This brief covers 20 films that contain silver. Their surface energy, work function and density of states near the Fermi level were calculated with PBE, run in GPAW 26.7.0.

```
crystal           crystal structure    film  surface energy (J/m²)  work function (eV)  DOS within 0.2 eV of the Fermi level (states/eV per atom)
CuAgS2(010)                  P2_1/c   9.5 Å                   0.77               5.525                                                      0.680
AgAu5(100)                     C2/m   7.2 Å                   0.65               5.102                                                      0.359
AgIrRu2(110)                   Pmmm   8.9 Å                   1.78               4.979                                                      1.255
AgPt(10-10)                    R-3m   5.7 Å                   1.37               4.910                                                      0.676
AgAu(101)                    P4/mmm   9.6 Å                   0.75               4.839                                                      0.312
Al3CoNiAg(11-20)               P3m1   8.4 Å                   1.27               4.677                                                      0.606
CoAgAs4(010)                 P2_1/c  12.0 Å                   0.48               4.673                                                      0.370
Ni5Ag2(100)                    C2/m   5.1 Å                   1.44               4.569                                                      1.201
Fe2CoAg(110)                   Pmmm   4.3 Å                   1.49               4.492                                                      1.075
Ag3As(0001)                P6_3/mmc   9.6 Å                   0.59               4.490                                                      0.482
CuAg2Sn(100)                 Pmn2_1   4.7 Å                   0.64               4.415                                                      0.539
InAg3(111)               Cu3Au type   9.8 Å                   0.61               4.363                                                      0.418
VAg3(111)                Cu3Au type   4.8 Å                   0.92               4.311                                                      1.116
MgNi2AgGe2(100)              Pmn2_1   6.1 Å                   1.06               4.274                                                      0.539
CuAgAu2Sn2(100)                Immm   6.0 Å                   0.76               4.217                                                      0.395
AgAs2(001)                     Pnnm  11.3 Å                   0.58               4.178                                                      0.332
Al3Ag(010)                     C2/m   8.9 Å                   0.81               3.987                                                      0.350
LiAg(10-10)               NiAs type   5.1 Å                   0.64               3.407                                                      0.333
CaAg(100)                      Cmcm   6.2 Å                   0.67               3.270                                                      0.680
SrAg2(110)                     Imma   4.1 Å                   0.68               2.982                                                      0.346
```

Values of surface energy range from 0.48 J/m² for CoAgAs4(010) to 1.78 J/m² for AgIrRu2(110). The density of states near the Fermi level and the surface energy broadly move together: crystals with a higher density of states near the Fermi level generally have a higher surface energy. Compare Ag3As(0001) with AgAu(101): the density of states near the Fermi level is 0.482 states/eV per atom against 0.312 states/eV per atom, so higher for Ag3As(0001), while the surface energy of Ag3As(0001) is lower, 0.59 J/m² against 0.75 J/m². Averaged over the 3 crystals that contain nickel, the surface energy is 1.26 J/m². The remaining crystals average 0.83 J/m². A similar density of states near the Fermi level does not mean a similar surface energy. For CuAgS2(010) and AgPt(10-10) the density of states near the Fermi level is 0.680 states/eV per atom and 0.676 states/eV per atom, but the surface energy is 0.77 J/m² and 1.37 J/m².